## Point defects in crystals that contain selenium: distance to the site's neighbours, maximum gap near the Fermi level and change in volume per atom

Here we have calculated the distance to the site's neighbours, maximum gap near the Fermi level and change in volume per atom for 15 point defects in crystals that contain selenium, using r2SCAN+D3(BJ) as the method and GPAW 26.7.0 as the program, and collected the results in a table.

```
crystal,crystal structure,defect,mean distance to neighbours (Å),max. gap near the Fermi level (eV),change in volume (%)
TiSnSeS3,P3m1,"Sb-doped, cell of 24 atoms",2.87,0.21,1.631
Bi4As2Se3,P-3m1,"Sn-doped, cell of 36 atoms",3.03,0.46,-0.088
ZrSn3Se8,P-3m1,12.5% I,3.06,0.53,7.174
Se,P3_221,11.1% P,2.26,0.57,-4.324
In8Se7S,Pm,12.5% Cd,2.64,0.53,-0.173
Mo4Se7S,R3m,"I-doped, cell of 24 atoms",2.82,0.64,2.408
W2SeS3,Cm,"As-doped, cell of 36 atoms",2.53,0.96,-0.239
GaInSe2,P6_3mc,"25% P, −1.5% biaxial strain in the (0001) plane",2.30,0.49,-3.770
Mo4Se5S3,P3m1,"W-doped, cell of 36 atoms",2.46,0.24,0.034
Mo2Se3S,P3m1,"I-doped, cell of 24 atoms",2.79,0.53,1.848
Ga3Se2S,P3m1,"Bi-doped, cell of 36 atoms",2.64,1.14,1.905
Ga4Se3S,P3m1,6.25% Si,2.38,1.22,-0.532
Ga3InSe3S,P3m1,"Sn-doped, cell of 32 atoms",2.66,0.37,2.287
Ga2SeS,R3m,"Sb-doped, cell of 28 atoms",2.58,1.11,1.570
HfSe2,CdI2 type,11.1% Ga,2.62,0.42,-1.653
```

If we sort the table by distance to the site's neighbours, ZrSn3Se8 with 12.5% I comes out on top with 3.06 Å, and Se with 11.1% P sits at the bottom with 2.26 Å. As a rule of thumb for this table, a larger distance to the site's neighbours mostly comes with a larger change in volume per atom, even if not every pair of crystals follows it.

We should not expect the rule to hold for every pair. For Sn-doped Bi4As2Se3 and Bi-doped Ga3Se2S, the distance to the site's neighbours values are 3.03 Å and 2.64 Å, so Sn-doped Bi4As2Se3 has the larger one, but the change in volume per atom values are -0.088 % and 1.905 %, and the change in volume per atom of Sn-doped Bi4As2Se3 is smaller. A similar distance to the site's neighbours does not guarantee a similar change in volume per atom, as Sn-doped Bi4As2Se3 and ZrSn3Se8 with 12.5% I show. With 3.03 Å and 3.06 Å, their distance to the site's neighbours hardly differs, but the change in volume per atom is -0.088 % and 7.174 % respectively.